We calculated the density and volume per atom of 17 crystals of space group R-3m with PBE in VASP. The results are collected in the table below. The mean atomic mass follows from the chemical formula alone, so it is not a calculated result.

| crystal | density (g/cm³) | mean atomic mass (u) | volume per atom (Å³) |
|---|---|---|---|
| CsRbCl2 | 2.939 | 72 | 40.9 |
| CaZnI2F2 | 3.155 | 66 | 34.8 |
| Li2Ti3NbO8 | 4.052 | 27 | 11.1 |
| Ti3Si3N8 | 4.120 | 24 | 9.8 |
| Ga2PCl | 4.128 | 51 | 20.7 |
| CaNi4O8 | 4.204 | 31 | 12.2 |
| Ge3Sn3P8 | 4.397 | 59 | 22.2 |
| Al4CoMo | 4.402 | 44 | 16.5 |
| PtSn3S8 | 4.711 | 67 | 23.7 |
| YCuO2 | 4.896 | 46 | 15.6 |
| Mg2BiBr | 4.928 | 84 | 28.4 |
| Mg2GaIn3O8 | 5.543 | 42 | 12.6 |
| GeSb2Te4 | 6.447 | 118 | 30.4 |
| HfTiSi2 | 6.598 | 71 | 17.8 |
| ZnGeN2 | 6.987 | 42 | 9.9 |
| HfNbB2 | 9.244 | 73 | 13.2 |
| PdIr | 16.705 | 149 | 14.8 |

CsRbCl2 has the largest volume per atom, 40.9 Å³. Ti3Si3N8 has the smallest, 9.8 Å³. The table shows a tendency for the mean atomic mass to increase with the volume per atom. Some crystals do not fit this tendency.

The tendency does not hold for CaZnI2F2 and PdIr. For CaZnI2F2, the volume per atom is 34.8 Å³ and the mean atomic mass is 66 u. For PdIr, they are 14.8 Å³ and 149 u. So CaZnI2F2 has the larger volume per atom but the lower mean atomic mass. For the 4 crystals that contain oxygen, the mean volume per atom is 12.9 Å³, compared with 21.8 Å³ for the others.

These calculations say nothing about whether every crystal listed can actually be made. Some are known only from calculations.